Calculations with PBEsol, run in SIESTA 5.4.2, supply the mean nearest-neighbour distance, electron affinity, ionisation energy and band gap of the 8 films with (0001) faces in the table.

```
crystal,crystal structure,film,mean nearest-neighbour distance (Å),electron affinity (eV),ionisation energy (eV),band gap (eV)
La2O3(0001),P-3m1,12.1 Å,2.4195,1.5,5.46,4.002
Li2AgP(0001),P6_3/mmc,3.8 Å,2.5264,1.5,1.68,0.179
CaMg2Bi2(0001),P-3m1,22.8 Å,2.9779,2.8,3.36,0.559
LaCl3(0001),P6_3/m,8.8 Å,2.7963,3.0,6.83,3.837
Lu2O3(0001),P-3m1,5.6 Å,2.2281,3.1,6.39,3.302
Si3N4(0001),P6_3/m,5.9 Å,1.6759,4.0,6.18,2.192
GeO2(0001),P3_121,17.1 Å,1.7693,5.2,8.18,2.948
In2O3(0001),R-3c,12.3 Å,2.1082,5.4,6.66,1.232
```

On the whole, the ionisation energy grows with the electron affinity: where the electron affinity is larger, the ionisation energy is mostly higher too. Compare Si3N4(0001) with LaCl3(0001): the electron affinity of Si3N4(0001), 4.0 eV, exceeds that of LaCl3(0001), 3.0 eV, yet the ionisation energy of Si3N4(0001), 6.18 eV, is lower than the 6.83 eV of LaCl3(0001).